**Table of calculated effective electron mass and band gap for crystals that contain oxygen**

We calculated the effective electron mass and band gap of 10 crystals that contain oxygen using r2SCAN as implemented in Quantum ESPRESSO, and the results are collected in the following table. Prior to these calculations, all structures were relaxed with LDA. The mean atomic mass requires no calculation, as it is fixed by the chemical formula.

| crystal | structure | electron mass (mₑ) | band gap (eV) | mean atomic mass (u) |
|---|---|---|---|---|
| LaScAl2O6 | R32 | 2.2 | 4.5 | 33 |
| Si2CO6 | C2 | 0.5 | 7.1 | 18 |
| Ca5ZnO6 | P-3m1 | 0.7 | 4.2 | 30 |
| SiO2 | rutile | 0.4 | 6.3 | 20 |
| Sc2TaNbO8 | P2 | 1.7 | 4.3 | 41 |
| Mg5ZnO6 | P-3m1 | 0.4 | 4.5 | 24 |
| LaYAl2O6 | R32 | 1.5 | 5.3 | 38 |
| ScAlO3 | R-3 | 2.5 | 5.3 | 24 |
| Na2TaNbO6 | R3 | 0.6 | 3.1 | 42 |
| Ba2ZrTiO6 | Pmm2 | 1.4 | 2.9 | 51 |

A smaller band gap is mostly found in crystals whose mean atomic mass is higher. For LaYAl2O6 and Ca5ZnO6 the tendency does not hold. With 38 u, the mean atomic mass of LaYAl2O6 is higher than the 30 u of Ca5ZnO6, yet its band gap, 5.3 eV, is larger than 4.2 eV. Among the crystals in the table, Si2CO6 has the largest band gap (7.1 eV), whereas Ba2ZrTiO6 has the smallest (2.9 eV).